Point defects in crystals that contain germanium compared by change in volume per atom, distance to the site's neighbours and density of states near the Fermi level

This table gives the change in volume per atom, distance to the site's neighbours and density of states near the Fermi level of 14 point defects in crystals that contain germanium. The figures were calculated, using r2SCAN within the unnamed code.

| crystal | crystal structure | defect | change in volume (%) | mean distance to neighbours (Å) | DOS within 0.4 eV of the Fermi level (states/eV per atom) |
|---|---|---|---|---|---|
| SiGeSn | P3m1 | Al-doped, cell of 24 atoms | −1.95 | 2.458 | 0.136 |
| YRh2Ge2 | I4/mmm | 25% Si | −1.71 | 2.386 | 0.446 |
| Si3Ge2Sn2C3 | R3m | As-doped, cell of 40 atoms | −0.75 | 2.091 | 0.124 |
| Si5GeC4 | Imm2 | P-doped, cell of 30 atoms | −0.66 | 1.817 | 0.088 |
| PdGe | Pnma | 6.25% Si | −0.52 | 2.615 | 0.269 |
| Si5Ge3SnC3 | Cm | As-doped, cell of 24 atoms | −0.22 | 2.362 | 0.131 |
| Si5GeSnC | Cm | Al-doped, cell of 32 atoms | −0.04 | 2.471 | 0.110 |
| ZrTiSi2Ge2 | C2 | Cu-doped, cell of 36 atoms | 0.25 | 2.929 | 0.401 |
| Hf5Ge3 | P6_3/mcm | Al-doped, cell of 32 atoms | 0.39 | 2.917 | 0.453 |
| Si6GeC5 | Pmm2 | 4.17% Ga | 0.41 | 1.994 | 0.051 |
| TiSiGe | F222 | Sn-doped, cell of 36 atoms | 2.01 | 2.823 | 0.358 |
| Pt4Si3Ge | Pm | Sb-doped, cell of 32 atoms | 2.51 | 2.760 | 0.255 |
| Ge3C | C2/m | 8.33% Sb | 4.37 | 2.208 | 0.137 |
| W3MoSi4Ge4 | I4mm | 25% In | 5.46 | 2.777 | 0.249 |

The density of states near the Fermi level ranges from 0.051 states/eV per atom for Si6GeC5 with 4.17% Ga up to 0.453 states/eV per atom for Al-doped Hf5Ge3. As a general trend, a crystal with a larger distance to the site's neighbours tends to have a higher density of states near the Fermi level too. The trend does not hold for W3MoSi4Ge4 with 25% In and YRh2Ge2 with 25% Si. Although the distance to the site's neighbours of W3MoSi4Ge4 with 25% In is larger (2.777 Å against 2.386 Å), its density of states near the Fermi level of 0.249 states/eV per atom is lower than the 0.446 states/eV per atom of YRh2Ge2 with 25% Si.